## Table of mean nearest-neighbour distance, ionisation energy and band gap for films with (001) faces that contain oxygen

The mean nearest-neighbour distance, ionisation energy and band gap in this table were calculated for 17 films with (001) faces that contain oxygen with PBE. The calculations were run in VASP 6.6.1.

| crystal | crystal structure | film | mean nearest-neighbour distance (Å) | ionisation energy (eV) | band gap (eV) |
|---|---|---|---|---|---|
| Ba2PbO4(001) | I4/mmm | 13.4 Å | 2.34 | 4.005 | 1.41 |
| Ba2HfO4(001) | I4/mmm | 6.8 Å | 2.32 | 3.557 | 2.47 |
| Ba2SnO4(001) | I4/mmm | 13.4 Å | 2.28 | 3.651 | 2.25 |
| LaLuO3(001) | P2_1/m | 13.3 Å | 2.24 | 4.049 | 2.71 |
| Ba2TiO4(001) | I4/mmm | 20.2 Å | 2.23 | 3.182 | 1.81 |
| ZnO(001) | rock salt | 8.7 Å | 2.15 | 5.211 | 0.68 |
| MgZnO2(001) | I4_1/amd | 6.5 Å | 2.12 | 4.555 | 1.21 |
| SrCuO2(001) | Cmcm | 8.0 Å | 2.04 | 3.930 | 0.55 |
| ZrO2(001) | P2_1/c | 10.6 Å | 2.01 | 7.112 | 3.90 |
| AlBiO3(001) | C2/m | 13.5 Å | 1.99 | 5.036 | 1.64 |
| LaNbO4(001) | I4_1/a | 8.8 Å | 1.96 | 6.908 | 3.90 |
| ScGaO3(001) | C2/m | 11.7 Å | 1.89 | 6.562 | 2.46 |
| TiO2(001) | Pnma | 4.5 Å | 1.87 | 6.345 | 2.09 |
| HfGeO4(001) | I4_1/a | 7.9 Å | 1.85 | 7.507 | 3.48 |
| GeO2(001) | rutile | 5.8 Å | 1.82 | 8.066 | 2.24 |
| SiO2(001) | rutile | 8.1 Å | 1.70 | 6.815 | 2.41 |
| LiO2(001) | Pnnm | 5.3 Å | 1.55 | 4.643 | 0.38 |

Taken as a whole, the table shows a tendency for the mean nearest-neighbour distance to be smaller in crystals whose ionisation energy is higher. Not every pair follows the pattern. For ZrO2(001) and LiO2(001), the ionisation energies are 7.112 eV and 4.643 eV, so ZrO2(001) has the higher ionisation energy, yet the mean nearest-neighbour distances are 2.01 Å and 1.55 Å, and the mean nearest-neighbour distance of ZrO2(001) is the larger one.

With ionisation energies of 4.555 eV and 4.643 eV, MgZnO2(001) and LiO2(001) are almost alike in this respect, yet their mean nearest-neighbour distances of 2.12 Å and 1.55 Å are clearly apart. At 2.34 Å, the mean nearest-neighbour distance of Ba2PbO4(001) is the largest listed here. The smallest value, 1.55 Å, is that of LiO2(001).